## Computed densities of states near the Fermi level of crystals that contain barium

The densities of states near the Fermi level of 9 crystals that contain barium were calculated with PBEsol in GPAW and are gathered in the table that follows. Atomic positions and cells were taken from a prior relaxation with PBE. The column of mean atomic masses is derived from the formulas and is independent of the calculations.

```
crystal             mean atomic mass (u)  DOS within 0.2 eV of the Fermi level (states/eV per atom)
Ba2NbRuO6 (P4/mmm)                  56.5                                                      0.310
BaCr2As2 (I4/mmm)                   78.2                                                      0.753
Ba2NbPO6 (P4/mmm)                   49.5                                                      0.063
BaSrCu2O4 (Amm2)                    52.0                                                      0.180
BaCaCu2O4 (Amm2)                    46.1                                                      0.187
BaSrMgReO6 (F-43m)                  53.1                                                      0.441
BaYCu2O5 (P4/mmm)                   48.1                                                      0.479
Cs2BaTiS4 (P-3m1)                   72.4                                                      0.887
BaYAs (I4/mmm)                     100.4                                                      1.039
```

No crystal here exceeds BaYAs in density of states near the Fermi level, and none falls below Ba2NbPO6, whose value of 0.063 states/eV per atom compares with 1.039 states/eV per atom for BaYAs. Sorting the table by mean atomic mass shows the density of states near the Fermi level changing in the same direction in most cases, if not in all. Not every pair follows it, however. For Ba2NbRuO6 the mean atomic mass is 56.5 u and for BaYCu2O5 it is 48.1 u, so Ba2NbRuO6 has the higher mean atomic mass, but its density of states near the Fermi level of 0.310 states/eV per atom is lower than the 0.479 states/eV per atom found for BaYCu2O5. Separating out the 6 crystals that contain oxygen gives a mean density of states near the Fermi level of 0.277 states/eV per atom for that group and 0.893 states/eV per atom for the remainder.